## Computed distance to the site's neighbours, change in volume per atom and maximum gap near the Fermi level in point defects in crystals that contain molybdenum

Calculations with PBE+D3(BJ), performed in GPAW, provide the distance to the site's neighbours, change in volume per atom and maximum gap near the Fermi level of the 11 point defects in crystals that contain molybdenum gathered in the following table.

<table>
<tr><th>crystal</th><th>crystal structure</th><th>defect</th><th>mean distance to neighbours (Å)</th><th>change in volume (%)</th><th>max. gap near the Fermi level (eV)</th></tr>
<tr><td>Mo2SeS3</td><td>Cm</td><td>25% Ta</td><td>2.48</td><td>1.8</td><td>0.366</td></tr>
<tr><td>Mo2Se3S</td><td>P3m1</td><td>Br-doped, cell of 24 atoms</td><td>2.62</td><td>1.3</td><td>0.510</td></tr>
<tr><td>WMo3S8</td><td>Pmm2</td><td>Se-doped, cell of 24 atoms</td><td>2.53</td><td>0.9</td><td>0.753</td></tr>
<tr><td>MoTeSe</td><td>P-6m2</td><td>Br-doped, cell of 24 atoms</td><td>2.64</td><td>0.7</td><td>0.361</td></tr>
<tr><td>MoTe4Br</td><td>P-1</td><td>Bi-doped, cell of 24 atoms</td><td>2.98</td><td>0.3</td><td>0.258</td></tr>
<tr><td>W3MoTe4Se4</td><td>Pmm2</td><td>12.5% Bi</td><td>2.87</td><td>0.3</td><td>0.562</td></tr>
<tr><td>W3MoSe4S4</td><td>P-6m2</td><td>8.33% P</td><td>2.41</td><td>-0.7</td><td>0.224</td></tr>
<tr><td>W3MoSe3S5</td><td>P3m1</td><td>As-doped, cell of 36 atoms</td><td>2.54</td><td>-0.7</td><td>0.358</td></tr>
<tr><td>WMoSe4</td><td>P-6m2</td><td>Re-doped, cell of 24 atoms</td><td>2.52</td><td>-1.0</td><td>0.634</td></tr>
<tr><td>MoTeS</td><td>Cm</td><td>V-doped, cell of 27 atoms</td><td>2.60</td><td>-1.2</td><td>0.552</td></tr>
<tr><td>Mo4Se5S3</td><td>Pm</td><td>20% As</td><td>2.54</td><td>-1.8</td><td>0.224</td></tr>
</table>

At one end of the range stands Bi-doped MoTe4Br, with a distance to the site's neighbours of 2.98 Å, and at the other W3MoSe4S4 with 8.33% P, with 2.41 Å. The change in volume per atom does not follow the distance to the site's neighbours in any recognizable way across these crystals. A similar distance to the site's neighbours does not guarantee a similar change in volume per atom. For Se-doped WMo3S8 and Mo4Se5S3 with 20% As, the distances to the site's neighbours are 2.53 Å and 2.54 Å, while the changes in volume per atom are 0.9 % and -1.8 %. The mean distance to the site's neighbours is 2.77 Å among the 4 crystals that contain tellurium and 2.52 Å among the remaining ones.